**Crystals of two elements: longitudinal speed of sound, degree of spin polarisation near the Fermi level and bulk modulus**

Below are 7 crystals of two elements. For each one, the table shows the longitudinal speed of sound, degree of spin polarisation near the Fermi level and bulk modulus that come out of our PBEsol calculations in VASP.

```json
[
  {"crystal": "NbFe3", "structure": "Cu3Au type", "longitudinal speed of sound (km/s)": 6.22, "degree of spin polarisation (%)": 37, "bulk modulus (GPa)": 233.9},
  {"crystal": "Fe3Ge", "structure": "Cu3Au type", "longitudinal speed of sound (km/s)": 5.97, "degree of spin polarisation (%)": 65, "bulk modulus (GPa)": 211.5},
  {"crystal": "NiCu", "structure": "P4/mmm", "longitudinal speed of sound (km/s)": 5.59, "degree of spin polarisation (%)": 59, "bulk modulus (GPa)": 199.9},
  {"crystal": "NdB6", "structure": "Pm-3m", "longitudinal speed of sound (km/s)": 7.99, "degree of spin polarisation (%)": 96, "bulk modulus (GPa)": 168.5},
  {"crystal": "ScCo2", "structure": "cubic Laves", "longitudinal speed of sound (km/s)": 5.00, "degree of spin polarisation (%)": 25, "bulk modulus (GPa)": 94.6},
  {"crystal": "GdP", "structure": "rock salt", "longitudinal speed of sound (km/s)": 4.86, "degree of spin polarisation (%)": 37, "bulk modulus (GPa)": 86.3},
  {"crystal": "MnTe", "structure": "NiAs type", "longitudinal speed of sound (km/s)": 3.32, "degree of spin polarisation (%)": 34, "bulk modulus (GPa)": 41.3}
]
```

If we scan the degree of spin polarisation near the Fermi level column, NdB6 comes out on top and ScCo2 ends up at the bottom. The table shows a clear tendency. Crystals whose longitudinal speed of sound is higher mostly have a degree of spin polarisation near the Fermi level that is higher too. One exception shows up with NbFe3 and NiCu: NbFe3 has the higher longitudinal speed of sound (6.22 km/s against 5.59 km/s), and still its degree of spin polarisation near the Fermi level is lower, 37 % against 59 %.